# Results for crystals with the antifluorite structure: formation energy and volume per atom

For 6 crystals with the antifluorite structure, the formation energy and volume per atom were calculated with TPSS in VASP and are given below. The mean atomic mass follows directly from the composition and is not a calculated quantity.

| crystal | formation energy (eV/atom) | mean atomic mass (u) | volume per atom (Å³) |
|---|---|---|---|
| Al2Pt | -0.79 | 83.01 | 17.315 |
| Al2Pd | -0.52 | 53.46 | 17.242 |
| Mg2Sn | -0.19 | 55.77 | 25.982 |
| Hg2Sn | 0.07 | 173.30 | 28.467 |
| Be2Sn | 0.58 | 45.58 | 16.432 |
| Ca2Sn | -0.64 | 66.29 | 36.151 |

Across the table, volume per atom and mean atomic mass largely rise together. The trend does not hold for Mg2Sn compared with Al2Pt. With a volume per atom of 25.982 Å³ against 17.315 Å³, Mg2Sn still has the lower mean atomic mass, 55.77 u against 83.01 u. In the series Be2Sn 16.432 Å³, Mg2Sn 25.982 Å³, Ca2Sn 36.151 Å³, one element moves down its group, and the volume per atom rises at each step. Of all entries, the volume per atom is largest for Ca2Sn, at 36.151 Å³, and smallest for Be2Sn, at 16.432 Å³.